Calculated static permittivity, minimum direct gap, electronic permittivity and maximum zone-centre phonon frequency without LO shift of crystals of space group P3m1

The table lists the static permittivity, minimum direct gap, electronic permittivity and maximum zone-centre phonon frequency without LO shift of 7 crystals of space group P3m1. All values were calculated with r2SCAN in the unnamed code.

<table>
<tr><th>crystal</th><th>static relative permittivity</th><th>minimum direct gap (eV)</th><th>electronic relative permittivity</th><th>max. phonon at Γ, no LO shift (cm⁻¹)</th></tr>
<tr><td>Al2GaB3N6</td><td>10</td><td>4.22</td><td>4.753</td><td>1227.98</td></tr>
<tr><td>ScAl2N3</td><td>10</td><td>3.34</td><td>5.047</td><td>831.35</td></tr>
<tr><td>Zn8Se3S5</td><td>9</td><td>2.04</td><td>5.780</td><td>336.89</td></tr>
<tr><td>MgCdTe2</td><td>9</td><td>1.84</td><td>6.017</td><td>245.91</td></tr>
<tr><td>Zn2CdSe2S</td><td>9</td><td>1.68</td><td>6.126</td><td>310.67</td></tr>
<tr><td>GeSiC2</td><td>10</td><td>4.17</td><td>7.054</td><td>813.33</td></tr>
<tr><td>Al3As2P</td><td>10</td><td>2.75</td><td>7.896</td><td>434.48</td></tr>
</table>

The table shows a tendency. The maximum zone-centre phonon frequency without LO shift mostly grows with the minimum direct gap. MgCdTe2 and Zn2CdSe2S go against this tendency. The minimum direct gap of MgCdTe2 is larger, at 1.84 eV against 1.68 eV. Yet its maximum zone-centre phonon frequency without LO shift is lower, at 245.91 cm⁻¹ against 310.67 cm⁻¹. In minimum direct gap, Al2GaB3N6 and GeSiC2 hardly differ (4.22 eV and 4.17 eV). In maximum zone-centre phonon frequency without LO shift they differ clearly (1227.98 cm⁻¹ and 813.33 cm⁻¹).